The following table gives the mean nearest-neighbour distance, shear modulus, maximum zone-centre phonon frequency without LO shift and bulk modulus of 13 crystals of space group Cmmm, as calculated in UPET with PET-MAD-S 1.6.

```
crystal    mean nearest-neighbour distance (Å)  shear modulus (GPa)  max. phonon at Γ, no LO shift (cm⁻¹)  bulk modulus (GPa)
SiGeO4                                  1.8040                  180                                888.46                 267
WGeO4                                   1.9048                  142                                789.69                 265
HfTa2NbN4                               2.2079                   90                                547.54                 260
TiSiO4                                  1.8172                  152                                866.43                 255
ZrHf3N4                                 2.2587                  130                                526.48                 223
MoTe2O9                                 1.9004                  113                                935.99                 161
BiSbO4                                  2.0496                   56                                695.79                 150
NbPF                                    2.2785                   50                                487.29                 128
Mo2P3F3                                 2.1441                   43                                516.86                  99
LuSc2F9                                 2.0248                   38                                621.30                  89
W2MoSe9                                 2.4456                   24                                267.57                  65
RbK3F4                                  2.6751                   19                                270.92                  34
Cs3RbF4                                 2.9267                   13                                240.12                  25
```

Of the crystals in the table, SiGeO4 has the highest shear modulus, at 180 GPa, and Cs3RbF4 has the lowest, at 13 GPa. The bulk modulus and the shear modulus mostly move in the same direction. A crystal with a higher bulk modulus usually also has a higher shear modulus. One exception: HfTa2NbN4 has a higher bulk modulus than ZrHf3N4 (260 GPa against 223 GPa), while the shear modulus of HfTa2NbN4 is lower (90 GPa against 130 GPa). The mean shear modulus is 33 GPa for the 5 crystals that contain fluorine, and 111 GPa for all the others.